## Computed elastic constant C44, Young's modulus and mean nearest-neighbour distance across crystals of space group P-4m2 that contain germanium

For 10 crystals of space group P-4m2 that contain germanium, the elastic constant C44, Young's modulus and mean nearest-neighbour distance were calculated with PBEsol using Quantum ESPRESSO, and the results are given below.

| crystal | C44 (GPa) | Young's modulus (GPa) | mean nearest-neighbour distance (Å) |
|---|---|---|---|
| GeSiC2 | 213.32 | 394 | 1.9139 |
| Ti2Pt2SiGe | 91.12 | 184 | 2.5363 |
| SiGe2C | 94.82 | 183 | 2.1408 |
| Ge3C | 83.65 | 160 | 2.1590 |
| Si7Ge | 72.62 | 149 | 2.3587 |
| Si3Ge | 71.76 | 146 | 2.3663 |
| Si2GeSn | 55.75 | 112 | 2.4682 |
| Ge3Sn | 44.80 | 90 | 2.5242 |
| SiGeSn2 | 41.04 | 82 | 2.6160 |
| SiGe2Pb | 36.83 | 76 | 2.5072 |

The Young's modulus ranges from 76 GPa for SiGe2Pb to 394 GPa for GeSiC2. In this table, Young's modulus and elastic constant C44 tend to rise together. Against this tendency, Ti2Pt2SiGe combines a higher Young's modulus than SiGe2C (184 GPa against 183 GPa) with an elastic constant C44 that is lower (91.12 GPa against 94.82 GPa).